# Table of ionisation energy and band gap for films with (110) faces

Calculated data: ionisation energy and band gap of 6 films with (110) faces. Method: PBE+D3(BJ). Program: VASP 6.6.1. Structures were relaxed with r2SCAN before these calculations.

| crystal | crystal structure | film | ionisation energy (eV) | band gap (eV) |
|---|---|---|---|---|
| Li2SiO3(110) | Cmc2_1 | 13.7 Å | 6.8 | 4.436 |
| H4BrN(110) | P-43m | 8.4 Å | 5.5 | 3.670 |
| Sr2SeS(110) | P4/mmm | 6.2 Å | 4.6 | 2.642 |
| NaLiSiH6(110) | F-43m | 10.0 Å | 4.8 | 1.871 |
| CuPN2(110) | I-42d | 9.3 Å | 5.5 | 1.513 |
| AlP(110) | zinc blende | 17.4 Å | 5.7 | 1.199 |

Ionisation energy says little about band gap in this set. No clear pattern shows. Ionisation energy ranges from 4.6 eV for Sr2SeS(110) to 6.8 eV for Li2SiO3(110).